**Point defects in crystals that contain oxygen: maximum atomic spin moment and gap between filled and empty levels**

The table below lists the maximum atomic spin moment and gap between filled and empty levels of 11 point defects in crystals that contain oxygen. All values were calculated with LDA in CP2K. Before these calculations, all structures were relaxed with r2SCAN.

```
crystal	crystal structure	defect	max. spin moment of an atom (μB)	gap between filled and empty levels (eV)
GeNi2O4	spinel	Cl-doped, cell of 56 atoms	1.524	0.000
ZnSnO3	R32	Sn vacancy, cell of 39 atoms	0.000	0.000
GaInO3	P6_3/mmc	Ni-doped, cell of 40 atoms	0.743	0.000
MgV2O6	C2/m	Mg-on-V antisite, cell of 27 atoms	0.492	0.839
K2CO3	C2/c	8.33% B	0.334	0.084
InAgO2	R-3m	Hg-doped, cell of 28 atoms	0.064	0.000
ZrO2	P2_1/c	Ca-doped, cell of 24 atoms	0.531	0.237
GeO2	P4_12_12	Ge vacancy, cell of 23 atoms	0.991	1.199
LaAlO3	R-3c	25% Ni	0.736	0.000
LaYAl2O6	R32	Pb-doped, cell of 40 atoms	0.476	0.271
ScVO4	I4_1/a	Cd-doped, cell of 24 atoms	0.700	0.673
```

The maximum atomic spin moment ranges from 0.000 μB for the Sn vacancy in ZnSnO3 to 1.524 μB for Cl-doped GeNi2O4. In this table, the gap between filled and empty levels and the maximum atomic spin moment show no clear relation.